Formation energy and band gap across crystals that contain gallium

For 11 crystals that contain gallium, I give the formation energy and band gap below. These are calculated values, obtained with PBEsol as implemented in Quantum ESPRESSO. The mean atomic mass needs no calculation. It is fixed by the formula.

```
crystal,structure,formation energy (eV/atom),band gap (eV),mean atomic mass (u)
Ga2In4Sb2AsP3,Cm,-0.151,0.00,84.17
Ga2SbAs,R3m,-0.185,0.00,84.03
GaCu2Ag,F-43m,0.002,0.00,76.17
Al3GaIn8P12,P1,-0.302,1.05,60.04
GaInAg2O4,P2/m,-1.175,0.34,58.03
Al2Ga2Se3S3,Cm,-0.723,0.80,52.65
AlGa5As2N4,Cm,-0.375,0.00,48.46
Al7Ga2As6P3,Cm,-0.439,1.28,48.38
TiGaO3,R3c,-2.348,0.00,33.12
Sc2Ga2SiO8,C2/m,-2.744,3.18,29.65
Sc2GaBN4,Pm,-1.166,1.81,28.31
```

On the whole, the formation energy follows the mean atomic mass: a higher mean atomic mass mostly comes with a higher formation energy. GaInAg2O4 and Al7Ga2As6P3 do not fit the tendency. With 58.03 u against 48.38 u, GaInAg2O4 has the higher mean atomic mass, while its formation energy of -1.175 eV/atom is lower than the -0.439 eV/atom of Al7Ga2As6P3. I find another exception in TiGaO3 and Sc2GaBN4: TiGaO3 has the higher mean atomic mass of the two (33.12 u versus 28.31 u) and still shows a lower formation energy (-2.348 eV/atom versus -1.166 eV/atom). I find the highest formation energy for GaCu2Ag (0.002 eV/atom) and the lowest for Sc2Ga2SiO8 (-2.744 eV/atom).